This table gives calculated values of the elastic constant C12, density and elastic constant C11 for 10 crystals that contain antimony, with every calculation done in UPET at the PET-MAD-S 1.6 level.

| crystal | structure | C12 (GPa) | density (g/cm³) | C11 (GPa) |
|---|---|---|---|---|
| PdPtSbAs | P3m1 | 89.8 | 10.7 | 151 |
| NaCu2SbS4 | I-42m | 48.8 | 3.8 | 75 |
| Pb2SbBr | P4/mmm | 43.4 | 7.7 | 48 |
| Al3GaSb2As2 | P3m1 | 40.2 | 4.3 | 104 |
| GaBSbAs | R3m | 39.6 | 5.7 | 165 |
| GaAlSb2 | P3m1 | 34.6 | 4.8 | 94 |
| Ga5Sb3P2 | R3m | 33.0 | 5.1 | 106 |
| In3AgSb2Te2 | P-4m2 | 22.4 | 5.7 | 70 |
| Rb2AgSbI6 | P4/mmm | 10.9 | 4.4 | 41 |
| La4Bi3Sb | Pm-3m | 10.4 | 7.4 | 100 |

For these crystals, the elastic constant C11 and the density vary without any clear connection to each other. The density ranges from 3.8 g/cm³ for NaCu2SbS4, which has the lowest density, up to 10.7 g/cm³ for PdPtSbAs, which has the highest density.